## Calculated ionisation energy, mean nearest-neighbour distance and electron affinity of single layers

In this section I turn to 11 single layers. Their ionisation energy, mean nearest-neighbour distance and electron affinity, as listed below, come from calculations with PBEsol that I carried out in VASP.

| crystal | ionisation energy (eV) | mean nearest-neighbour distance (Å) | electron affinity (eV) |
|---|---|---|---|
| BaIF | 6.84 | 2.9523 | 2.6 |
| BiIO | 6.29 | 2.6750 | 4.7 |
| NbBiSe2S2 | 5.50 | 2.5163 | 5.3 |
| Zr3Cl2F4 | 4.17 | 2.3127 | 2.9 |
| SiAs | 5.34 | 2.3565 | 3.9 |
| AgCl | 6.79 | 2.6138 | 4.9 |
| ZnBi2S4 | 6.02 | 2.6431 | 4.9 |
| ZrHfP2I2 | 5.53 | 2.6616 | 4.4 |
| ZrHfSeS3 | 6.04 | 2.5507 | 5.3 |
| Bi2TeSeS | 5.91 | 2.8742 | 4.9 |
| BiBr3 | 7.18 | 2.8668 | 4.2 |

A higher ionisation energy goes, in most cases, with a larger mean nearest-neighbour distance. Consider AgCl and Bi2TeSeS. The ionisation energy is 6.79 eV for AgCl and 5.91 eV for Bi2TeSeS, so AgCl has the higher ionisation energy. Its mean nearest-neighbour distance, however, is smaller: 2.6138 Å, as against 2.8742 Å. The mean nearest-neighbour distance ranges from 2.3127 Å for Zr3Cl2F4 to 2.9523 Å for BaIF.